## Films with (100) faces compared by density of states near the Fermi level, work function and surface energy

We start from 6 films with (100) faces. For each of them the table gives the density of states near the Fermi level, work function and surface energy, calculated at the PBEsol level with VASP.

```
crystal,crystal structure,film,DOS within 0.2 eV of the Fermi level (states/eV per atom),work function (eV),surface energy (J/m²)
WMo5(100),C2/m,15.4 Å,0.66,4.19,3.270
LaCoSi(100),P4/nmm,10.0 Å,0.57,2.99,1.302
NiIrSi2(100),Pmn2_1,6.9 Å,0.55,4.97,2.304
CoPtSi2(100),Pmn2_1,5.1 Å,0.51,4.87,2.122
KLaNb2O6(100),I-42m,5.6 Å,0.47,2.99,1.210
Al6Ga(100),C2/m,9.4 Å,0.40,4.07,1.033
```

Crystals with a higher surface energy mostly have a higher density of states near the Fermi level as well, although this is a tendency rather than a strict rule. NiIrSi2(100) and LaCoSi(100) go against this. The surface energy is higher for NiIrSi2(100) (2.304 J/m²) than for LaCoSi(100) (1.302 J/m²), whereas the density of states near the Fermi level of NiIrSi2(100), 0.55 states/eV per atom, is lower than that of LaCoSi(100), 0.57 states/eV per atom. The density of states near the Fermi level is highest for WMo5(100), at 0.66 states/eV per atom, and lowest for Al6Ga(100), at 0.40 states/eV per atom.